Calculated volume per atom and density of crystals of three elements

The following table holds calculated values of the volume per atom and density for 7 crystals of three elements. The calculations were done with SevenNet-0 in SevenNet 0.13.0. The mean atomic mass is listed for reference. It follows from the formula and is not a result of the calculations.

```
crystal,structure,volume per atom (Å³),mean atomic mass (u),density (g/cm³)
NbSi4C5,I-4m2,11.19,27,3.9
HfSi2O6,C222,17.32,37,3.5
NbAlC,P4/nmm,12.91,44,5.7
KFe2As2,I4/mmm,19.94,60,5.0
Ba4ZrO6,R-3c,19.16,67,5.8
GaIn4As5,Imm2,28.42,90,5.3
Hg2SeS,R-3m,23.30,128,9.1
```

The volume per atom ranges from 11.19 Å³ for NbSi4C5 to 28.42 Å³ for GaIn4As5. A tendency can be seen for the volume per atom to be larger where the mean atomic mass is higher. Against this tendency, NbAlC has a higher mean atomic mass than HfSi2O6 (44 u against 37 u) and still a smaller volume per atom (12.91 Å³ against 17.32 Å³).